## Calculated Poisson's ratio, longitudinal speed of sound and band gap for crystals of space group C2/m that contain sulfur

The table below lists the Poisson's ratio, longitudinal speed of sound and band gap of 13 crystals of space group C2/m that contain sulfur, all calculated with PBEsol in VASP.

| crystal | Poisson's ratio | longitudinal speed of sound (km/s) | band gap (eV) |
|---|---|---|---|
| MgS2 | 0.4067 | 5.678 | 0.9 |
| CdPbS2 | 0.3136 | 3.887 | 0.5 |
| NaCu3S2 | 0.3504 | 3.954 | 0.3 |
| Sr2PtSO6 | 0.2873 | 4.433 | 1.9 |
| PbSbS2Br | 0.2896 | 3.061 | 1.1 |
| Sr6Si2SO | 0.3044 | 4.258 | 0.6 |
| Li2LuBiS4 | 0.2478 | 4.042 | 1.9 |
| KHgS | 0.3448 | 2.853 | 1.0 |
| Cs2PdPt2S4 | 0.3168 | 2.435 | 1.2 |
| La4SeSO4 | 0.2860 | 5.304 | 2.6 |
| NaLiS2 | 0.2235 | 5.137 | 1.4 |
| YTlTeS | 0.2508 | 3.341 | 1.3 |
| Mg2ZnCdS4 | 0.2753 | 5.848 | 1.2 |

Compare the Poisson's ratio with the band gap: where the first is higher, the second is usually smaller. Compare La4SeSO4 with NaLiS2. Although La4SeSO4 has the higher Poisson's ratio of the two (0.2860 against 0.2235), its band gap of 2.6 eV is larger than the 1.4 eV of NaLiS2. The Poisson's ratio is highest for MgS2, at 0.4067, and lowest for NaLiS2, at 0.2235. Compare PbSbS2Br and La4SeSO4. The Poisson's ratio hardly differs (0.2896 against 0.2860), while the band gap differs clearly (1.1 eV against 2.6 eV).